The mean nearest-neighbour distance and surface energy of 8 films that contain zirconium were obtained from PET-OMat-S calculations performed with UPET 0.3.1 and are collected in the table.

| crystal | crystal structure | film | mean nearest-neighbour distance (Å) | surface energy (J/m²) |
|---|---|---|---|---|
| ZrTiC2(11-20) | R-3m | 9.5 Å | 2.12 | 3.00 |
| ZrTi2N3(10-10) | P-3m1 | 5.3 Å | 1.96 | 2.50 |
| ZrTiSi2(010) | Pmn2_1 | 13.5 Å | 2.53 | 2.21 |
| ZrTiCoSi2(100) | I-4m2 | 7.5 Å | 2.47 | 1.86 |
| Zr2Si3Ge(100) | C2 | 6.7 Å | 2.61 | 1.56 |
| ZrSiGe(001) | C2/c | 6.8 Å | 2.64 | 1.43 |
| Ce2ZrO6(10-10) | P-3m1 | 13.0 Å | 2.16 | 1.18 |
| SrZrPI(11-20) | R3m | 6.1 Å | 2.77 | 0.49 |

A tendency is observed for the mean nearest-neighbour distance to be smaller where the surface energy is higher. A departure from this tendency is seen for ZrTiSi2(010) and Ce2ZrO6(10-10). Although the surface energy of ZrTiSi2(010) (2.21 J/m²) is higher than that of Ce2ZrO6(10-10) (1.18 J/m²), its mean nearest-neighbour distance is larger, at 2.53 Å against 2.16 Å.

For the 4 entries that contain titanium, the surface energy averages 2.39 J/m². The remaining entries average 1.17 J/m². The highest surface energy in the table is found for ZrTiC2(11-20) (3.00 J/m²), and the lowest for SrZrPI(11-20) (0.49 J/m²).